## Distance to the site's neighbours, substitution energy and change in volume per atom of strontium-doped crystals

Below are distance to the site's neighbours, substitution energy and change in volume per atom for 10 strontium-doped crystals. They come from calculations with PBEsol, carried out in VASP.

```
crystal,crystal structure,defect,mean distance to neighbours (Å),substitution energy (eV),change in volume (%)
BaSi2,P4_332,"Sr-doped, cell of 24 atoms",3.31,0.075,-0.9
LaCrO3,R-3c,"Sr-doped, cell of 40 atoms",2.68,1.611,-0.7
BaAu5,P6/mmm,"Sr-doped, cell of 36 atoms",3.51,0.006,-0.6
LaAlO3,R-3c,"Sr-doped, cell of 40 atoms",2.71,3.463,0.0
La2CuSi3,P-6m2,"Sr-doped, cell of 24 atoms",3.22,1.120,0.7
YZnCuP2,P3m1,"Sr-doped, cell of 30 atoms",3.10,1.170,1.5
YSc2AlN4,P2/m,"Sr-doped, cell of 32 atoms",2.40,4.566,1.6
Y4As2S3,P-6m2,"Sr-doped, cell of 27 atoms",2.80,1.038,1.6
NaI,I4/mmm,"Sr-doped, −1.2% biaxial strain in the (001) plane, cell of 32 atoms",3.22,0.845,2.4
Na2Cd3S4,P-43m,"Sr-doped, cell of 36 atoms",2.81,-1.026,2.7
```

Sr-doped YSc2AlN4 has the highest substitution energy here, at 4.566 eV, and Sr-doped Na2Cd3S4 the lowest, at -1.026 eV. Broadly, a higher substitution energy comes with a smaller distance to the site's neighbours in this table, although the pattern is not strict. For Sr-doped La2CuSi3 and Sr-doped Na2Cd3S4 the order is different: Sr-doped La2CuSi3 has the higher substitution energy (1.120 eV versus -1.026 eV), while its distance to the site's neighbours (3.22 Å) is larger than that of Sr-doped Na2Cd3S4 (2.81 Å).

For the defect energies, the defects are neutral and the pure elements serve as the source and sink of atoms.